**Calculated mean nearest-neighbour distance, density and density of states near the Fermi level of crystals that contain nitrogen**

Below are calculated mean nearest-neighbour distance, density and density of states near the Fermi level for 9 crystals that contain nitrogen. The method throughout is r2SCAN+D3(BJ), and the code is VASP 6.6.1.

```
crystal          mean nearest-neighbour distance (Å)  density (g/cm³)  DOS within 0.2 eV of the Fermi level (states/eV per atom)
In2B2PN3 (P3m1)                                 2.00              5.1                                                       0.24
CuN2 (fluorite)                                 2.05              5.7                                                       0.31
Cu4SnN4 (P-43m)                                 2.02              6.7                                                       0.68
InB2AsN2 (P3m1)                                 1.82              6.2                                                       0.12
VS6N2 (R3)                                      1.76              2.9                                                       0.39
GdN (rock salt)                                 2.48              9.4                                                       0.03
B3SbN4 (Imm2)                                   1.47              3.3                                                       0.20
InB2SbN2 (P3m1)                                 1.87              6.6                                                       0.12
MoN (WC type)                                   2.17              9.1                                                       0.53
```

The mean nearest-neighbour distance ranges from 1.47 Å for B3SbN4 up to 2.48 Å for GdN. Crystals with a higher density tend to have a larger mean nearest-neighbour distance as well, though this is a tendency and not a strict rule. Take InB2AsN2 (density 6.2 g/cm³, mean nearest-neighbour distance 1.82 Å) and In2B2PN3 (density 5.1 g/cm³, mean nearest-neighbour distance 2.00 Å). The first has the higher density, but its mean nearest-neighbour distance is smaller, which goes against the trend.